We calculated the elastic constant C11, minimum optical phonon frequency, elastic constant C44 and bulk modulus of 10 crystals that contain oxygen with MACE-MPA-0. The runs were done in MACE. The table shows the results.

\begin{tabular}{lrrrr}
\hline
crystal & C11 (GPa) & min. optical phonon at Γ (cm⁻¹) & C44 (GPa) & bulk modulus (GPa) \\
\hline
HfNbO4 (P4/mmm) & 400 & -167.43 & 48.69 & 272.9 \\
ErNbO2 (R-3m) & 384 & 93.41 & 131.34 & 260.1 \\
Mg4MnO5 (R-3m) & 292 & 106.94 & 79.21 & 146.8 \\
TiCdTeO2 (P4/mmm) & 286 & -337.06 & 15.23 & 93.3 \\
LuScGa2O6 (P-3m1) & 253 & 90.94 & 112.59 & 167.6 \\
Li2PtOsO6 (R-3) & 233 & 137.28 & 85.94 & 137.8 \\
MgZn4O5 (I-4m2) & 204 & 88.69 & 66.65 & 126.9 \\
SrCaVO4 (I4mm) & 177 & 78.52 & 58.91 & 126.2 \\
Ti2AgSbO6 (R3) & 145 & 81.21 & 0.72 & 35.7 \\
Cd4SiGeO8 (I-4) & 108 & 55.08 & 34.22 & 85.2 \\
\hline
\end{tabular}

Crystals with a higher elastic constant C44 mostly have a higher minimum optical phonon frequency. HfNbO4 is an exception. Its elastic constant C44 is higher than that of Ti2AgSbO6 (48.69 GPa against 0.72 GPa). But its minimum optical phonon frequency is lower: -167.43 cm⁻¹ against 81.21 cm⁻¹. Compare also ErNbO2 with Li2PtOsO6. ErNbO2 has the higher elastic constant C44 of the two (131.34 GPa and 85.94 GPa). Even so, the minimum optical phonon frequency of ErNbO2 is lower: 93.41 cm⁻¹, against 137.28 cm⁻¹ for Li2PtOsO6. The minimum optical phonon frequency is highest for Li2PtOsO6 (137.28 cm⁻¹) and lowest for TiCdTeO2 (-337.06 cm⁻¹). The table lists imaginary phonon frequencies as negative numbers. So a negative value shows that the structure is not stable in this form.